For this entry we calculated the Young's modulus and density of 9 crystals that contain cobalt, using LDA as implemented in SIESTA.

| crystal | structure | Young's modulus (GPa) | density (g/cm³) |
|---|---|---|---|
| Al5Co | R-3c | 70 | 3.880 |
| LiSc2Co | Heusler | 83 | 4.247 |
| Hf2CoPd | Heusler | 102 | 13.652 |
| CoSiGe | P4/nmm | 143 | 6.645 |
| Al2Co | P4/mmm | 213 | 4.412 |
| CoSi2 | I4/mmm | 223 | 5.551 |
| CoGe | P2_13 | 244 | 9.345 |
| TaCo6W | P-6m2 | 406 | 13.483 |
| CoIr | P4/mmm | 502 | 17.573 |

There is a rough trend in the table: a higher Young's modulus mostly comes with a higher density. An exception to watch for is CoSi2. Its Young's modulus of 223 GPa is above the 102 GPa of Hf2CoPd, and still its density (5.551 g/cm³) is lower than that of Hf2CoPd (13.652 g/cm³). The highest Young's modulus belongs to CoIr, with 502 GPa, and the lowest Young's modulus to Al5Co, with 70 GPa.